Surface energy and band gap of films that contain antimony

This table summarizes calculated values of surface energy and band gap for 17 films that contain antimony. Each value comes from PBE, as implemented in GPAW 26.7.0.

| crystal | crystal structure | film | surface energy (J/m²) | band gap (eV) |
|---|---|---|---|---|
| CrSb(11-20) | NiAs type | 8.0 Å | 1.02 | 0.00 |
| Al2SbAs(100) | P-4m2 | 6.4 Å | 0.64 | 0.00 |
| CrSb2(101) | I4/mcm | 8.6 Å | 0.60 | 0.00 |
| SrCu2Sb2(100) | P4/nmm | 11.5 Å | 0.55 | 0.00 |
| AlSb(110) | zinc blende | 11.0 Å | 0.55 | 0.59 |
| BaCuSbF(100) | P4/nmm | 9.0 Å | 0.45 | 0.00 |
| HgSb4(001) | P2_1/c | 19.1 Å | 0.38 | 0.00 |
| BiSb(11-20) | R3m | 11.2 Å | 0.37 | 0.15 |
| In2SbP(11-20) | R-3m | 4.0 Å | 0.35 | 0.00 |
| CdSbS2Cl(001) | Pnma | 6.4 Å | 0.26 | 1.19 |
| AgSbTeSe(11-20) | P3m1 | 6.4 Å | 0.22 | 0.16 |
| Sb4Te5Se(010) | Cm | 8.5 Å | 0.20 | 0.93 |
| TlSbTe2(11-20) | R-3m | 4.5 Å | 0.14 | 1.19 |
| KSbS2(001) | C2/c | 5.9 Å | 0.12 | 1.53 |
| KSbSe2(001) | P2/c | 12.5 Å | 0.12 | 1.08 |
| Ge2Sb2Te5(010) | Cm | 6.1 Å | 0.08 | 0.74 |
| BiSbSe3(100) | Pnma | 5.8 Å | 0.04 | 0.92 |

Among these crystals, CrSb(11-20) has the highest surface energy, at 1.02 J/m², while BiSbSe3(100) has the lowest, at 0.04 J/m². The band gap and the surface energy broadly move in opposite directions: where the band gap is larger, the surface energy is usually lower.

Among the departures from this tendency is AlSb(110). Its band gap of 0.59 eV exceeds the 0.00 eV of In2SbP(11-20), whereas its surface energy (0.55 J/m²) is higher than the 0.35 J/m² found for In2SbP(11-20). A second exception concerns CdSbS2Cl(001) and Ge2Sb2Te5(010). Although CdSbS2Cl(001) has the larger band gap (1.19 eV against 0.74 eV), its surface energy is higher than that of Ge2Sb2Te5(010) (0.26 J/m² against 0.08 J/m²). If we separate the 4 crystals that contain selenium from the rest, their mean surface energy is 0.14 J/m², against 0.42 J/m² for the others.